# A table of surface energy, electron affinity and mean nearest-neighbour distance for films that contain antimony

For 12 films that contain antimony, we calculated the surface energy, electron affinity and mean nearest-neighbour distance using PBE as implemented in Quantum ESPRESSO 7.5, and the results are collected here.

```
crystal           crystal structure    film  surface energy (J/m²)  electron affinity (eV)  mean nearest-neighbour distance (Å)
Ga5BiSb4(11-20)                 R3m   6.6 Å                  0.421                     4.4                                2.697
Ga3SbAsP(11-20)                P3m1   8.2 Å                  0.452                     3.9                                2.456
In5Sb2As3(100)                 Imm2   6.8 Å                  0.418                     4.3                                2.711
Ga2BiSb(11-20)                  R3m   4.5 Å                  0.297                     3.8                                2.682
Na3Sb(0001)                P6_3/mmc   9.5 Å                  0.255                     2.3                                3.108
Co2SbAsS2(001)                 P2_1  17.2 Å                  0.839                     4.5                                2.300
In2SbP(11-20)                  P3m1   8.9 Å                  0.289                     4.0                                2.627
PbSb2O6(11-20)                P-31m   5.4 Å                  0.737                     4.4                                1.991
Na3Li3Sb2(11-20)               P3m1   5.1 Å                  0.252                     2.0                                2.827
SrSb2O6(11-20)                P-31m   5.4 Å                  0.930                     4.3                                1.988
AlSb(110)               zinc blende   4.4 Å                  0.450                     3.7                                2.636
Li3Sb(0001)                P6_3/mmc   8.3 Å                  0.353                     2.0                                2.660
```

As a general tendency, the surface energy is lower in crystals whose mean nearest-neighbour distance is larger. Compare Ga5BiSb4(11-20) and In2SbP(11-20): the mean nearest-neighbour distance is larger for Ga5BiSb4(11-20) (2.697 Å against 2.627 Å), while the surface energy of Ga5BiSb4(11-20) is higher (0.421 J/m² against 0.289 J/m²). In this set, the surface energy spans 0.252 J/m² (Na3Li3Sb2(11-20)) to 0.930 J/m² (SrSb2O6(11-20)).